Results for point defects in crystals that contain zirconium: outward shift of the neighbours and maximum shift of a host atom

For each of 8 point defects in crystals that contain zirconium, we calculated the outward shift of the neighbours and maximum shift of a host atom with PET-OMAD-S, using UPET, and the results are collected in the table below.

| crystal | crystal structure | defect | mean outward shift of neighbours (Å) | max. shift of a host atom (Å) |
|---|---|---|---|---|
| SrZrNi4P4 | C2/m | Ni-on-P antisite (site 1 of 2), cell of 30 atoms | 0.06 | 0.096 |
| ZrN | rock salt | Zr vacancy, cell of 31 atoms | 0.06 | 0.057 |
| Zr4C3N | Pm-3m | N-on-C antisite, cell of 32 atoms | 0.01 | 0.011 |
| ZrCu5 | F-43m | Cu vacancy (16-fold site), cell of 23 atoms | 0.01 | 0.023 |
| Zr2AlN | P6_3/mmc | Al vacancy, cell of 31 atoms | -0.01 | 0.065 |
| ZrAg | P4/nmm | Zr vacancy, cell of 31 atoms | -0.05 | 0.141 |
| Zr4WC5 | R-3m | W-on-Zr antisite (site 1 of 2), cell of 30 atoms | -0.06 | 0.141 |
| ZrMoSi | Fmmm | Zr vacancy, cell of 23 atoms | -0.07 | 1.293 |

The maximum shift of a host atom is largest for the Zr vacancy in ZrMoSi (1.293 Å) and smallest for the N-on-C antisite in Zr4C3N (0.011 Å). As a rule, though not without exceptions, the crystals whose maximum shift of a host atom is larger have a smaller outward shift of the neighbours. Look at the Ni-on-P antisite in SrZrNi4P4 and the N-on-C antisite in Zr4C3N to see that the rule is not strict: the Ni-on-P antisite in SrZrNi4P4 has a larger maximum shift of a host atom (0.096 Å against 0.011 Å), but a larger outward shift of the neighbours (0.06 Å against 0.01 Å).